### Effective electron mass and band gap of crystals that contain zinc, calculated

We calculated effective electron mass and band gap for 19 crystals that contain zinc. The runs used vdW-DF-C09 in SIESTA. Results are in the table. The calculations do not give the mean atomic mass. The formula fixes it.

| crystal | electron mass (mₑ) | band gap (eV) | mean atomic mass (u) |
|---|---|---|---|
| MgZn5Te3S3 (P31m) | 0.13 | 0.30 | 69.18 |
| Sc2Zn2S5 (P-3m1) | 0.39 | 1.23 | 42.33 |
| MgZn3Ge2O8 (R-3m) | 0.24 | 1.49 | 35.26 |
| Zn2TeSe (P3m1) | 0.10 | 0.71 | 84.33 |
| ZnTe (zinc blende) | 0.08 | 1.21 | 96.49 |
| MgZn2CdO4 (Pm) | 0.18 | 0.86 | 41.43 |
| ZnSiN2 (R3m) | 0.22 | 0.71 | 30.37 |
| Zn3TeSe2 (I-4m2) | 0.08 | 1.03 | 80.28 |
| Mg2Zn2CdO5 (Imm2) | 0.22 | 0.98 | 37.18 |
| ZnAg2GeTe2Se2 (P1) | 0.09 | 0.41 | 95.86 |
| Zn2CdSnO4 (Pm) | 0.51 | 1.27 | 53.23 |
| Mg3ZnGe2O8 (R-3m) | 0.28 | 2.13 | 29.40 |
| CaZn2CdO4 (Amm2) | 0.21 | 0.86 | 43.41 |
| MgZnGeO4 (Imma) | 0.26 | 1.78 | 32.33 |
| TiZnO3 (I4/mcm) | 0.30 | 1.62 | 32.25 |
| KNaZn2F6 (Fm-3m) | 0.45 | 3.86 | 30.68 |
| KZnF3 (cubic perovskite) | 0.44 | 4.11 | 32.29 |
| Mg2Zn2CdSe5 (Imm2) | 0.13 | 1.51 | 68.66 |
| Zn2AsI (R3m) | 0.10 | 0.50 | 83.15 |

In most cases, a higher mean atomic mass goes with a smaller effective electron mass. The trend fails for Zn2CdSnO4 and ZnSiN2. Of the two, Zn2CdSnO4 has the higher mean atomic mass, at 53.23 u against 30.37 u. Yet its effective electron mass of 0.51 mₑ is larger than the 0.22 mₑ of ZnSiN2. Mean effective electron mass: 0.10 mₑ for the 5 crystals that contain tellurium, 0.28 mₑ for the rest.